### Computed mean nearest-neighbour distance and surface energy for films with (001) faces that contain selenium

I computed the mean nearest-neighbour distance and surface energy for 8 films with (001) faces that contain selenium with PBEsol, using GPAW, and collect the results in the following table.

```
crystal          crystal structure    film  mean nearest-neighbour distance (Å)  surface energy (J/m²)
SnSe(001)                rock salt  11.9 Å                                 2.75                   0.20
PbSe(001)                rock salt  12.4 Å                                 2.86                   0.23
BaTiAg2Se4(001)               I222   4.2 Å                                 2.55                   0.29
MnSe(001)                rock salt   7.9 Å                                 2.60                   0.44
ScSe(001)                rock salt   8.1 Å                                 2.61                   0.49
Cd3Se2S(001)                  Immm  11.8 Å                                 2.67                   0.54
PdPtSe2S2(001)              P2_1/c  11.2 Å                                 2.28                   0.74
KVSe2(001)                    C2/c  10.4 Å                                 2.54                   0.76
```

The mean nearest-neighbour distance is largest for PbSe(001), with 2.86 Å, and smallest for PdPtSe2S2(001), with 2.28 Å. The surface energy and the mean nearest-neighbour distance tend to move in opposite directions: where the surface energy is higher, the mean nearest-neighbour distance is mostly smaller. I note an exception in Cd3Se2S(001) and BaTiAg2Se4(001): Cd3Se2S(001) has the higher surface energy (0.54 J/m², against 0.29 J/m² for BaTiAg2Se4(001)), while its mean nearest-neighbour distance of 2.67 Å is larger than the 2.55 Å of BaTiAg2Se4(001).